**Table: formation energy, band gap, density and mean nearest-neighbour distance for crystals that contain fluorine**

The table below lists the formation energy, band gap, density and mean nearest-neighbour distance of 16 crystals that contain fluorine, all calculated with r2SCAN in VASP 6.6.1.

| crystal | formation energy (eV/atom) | band gap (eV) | density (g/cm³) | mean nearest-neighbour distance (Å) |
|---|---|---|---|---|
| Ag2F (CdI2 type) | −0.8558 | 0.00 | 8.76 | 2.4649 |
| NbNF (Pmn2_1) | −1.8990 | 0.00 | 5.46 | 1.9815 |
| BiOF (P4/nmm) | −1.9724 | 3.72 | 9.30 | 2.4352 |
| TlCoF3 (P4/mmm) | −2.0678 | 0.00 | 7.67 | 2.2199 |
| Cs2NaAgF6 (Fm-3m) | −2.3255 | 0.00 | 4.92 | 2.3284 |
| KSrGeO3F (P-6m2) | −2.3673 | 3.26 | 3.30 | 2.0305 |
| NaMoO3F (P2_1/m) | −2.4307 | 3.62 | 3.84 | 1.9106 |
| Cs3PdF5 (P4/mbm) | −2.5090 | 2.71 | 4.84 | 2.4304 |
| NaNiF3 (cubic perovskite) | −2.5298 | 3.27 | 3.82 | 2.1230 |
| KCoF3 (P4/mmm) | −2.5565 | 0.00 | 3.92 | 2.1804 |
| LaTeF (P6_3mc) | −2.8915 | 1.86 | 5.62 | 2.7561 |
| Sr4Cl5F3 (P-43m) | −3.1968 | 5.80 | 3.32 | 2.8487 |
| LiMgF3 (cubic perovskite) | −3.3822 | 6.97 | 2.58 | 2.0810 |
| Cs2LiLaF6 (Fm-3m) | −3.5718 | 7.46 | 4.87 | 2.3698 |
| NaAlF4 (Cmcm) | −3.6426 | 7.76 | 2.97 | 1.8775 |
| BaCaF4 (R-3m) | −4.1453 | 7.00 | 4.19 | 2.4232 |

On the whole, the formation energy and the band gap move in opposite directions: a higher formation energy tends to come with a smaller band gap. BiOF and KCoF3 go the other way. Although the formation energy of BiOF (−1.9724 eV/atom) is higher than that of KCoF3 (−2.5565 eV/atom), the band gap of BiOF (3.72 eV) is larger than that of KCoF3 (0.00 eV). NaNiF3 and KCoF3 have nearly the same formation energy (−2.5298 eV/atom and −2.5565 eV/atom), but clearly different band gaps (3.27 eV and 0.00 eV).